**Table of volume per atom and density for crystals that contain molybdenum**

For 8 crystals that contain molybdenum, we calculated the volume per atom and density with PBE, using the unnamed code. The results are collected in the table below. We include the mean atomic mass for reference. It is obtained from the formula, not computed. As usual for PBE, the calculated volumes are slightly larger than measured, and the densities correspondingly slightly lower.

```
crystal	mean atomic mass (u)	volume per atom (Å³)	density (g/cm³)
Mo3Si (P6_3/mmc)	79.0	15.0	8.76
WMo4 (I4/m)	113.5	15.9	11.89
Ta2Mo (I4/mmm)	152.6	17.3	14.64
SrMo3 (Cu3Au type)	93.9	19.6	7.95
Mo2Se5 (P6/mmm)	83.8	37.6	3.70
TlMo (P4/mmm)	150.2	19.4	12.82
MoTe5 (P-62m)	122.3	32.7	6.20
NbMo2Te6 (P-3m1)	116.7	27.9	6.96
```

The density ranges from 3.70 g/cm³ for Mo2Se5 to 14.64 g/cm³ for Ta2Mo. Broadly, where the volume per atom is larger, the density is lower. Ta2Mo and Mo3Si run against this pattern. Ta2Mo has the larger volume per atom (17.3 Å³ vs. 15.0 Å³), and still its density, 14.64 g/cm³, is higher than the 8.76 g/cm³ found for Mo3Si. Although Ta2Mo has the larger volume per atom, it is the denser of the two because its atoms are heavier on average, at 152.6 u against 79.0 u for Mo3Si. Although their volume per atom is nearly identical, 19.6 Å³ for SrMo3 and 19.4 Å³ for TlMo, the two differ clearly in density, with 7.95 g/cm³ and 12.82 g/cm³.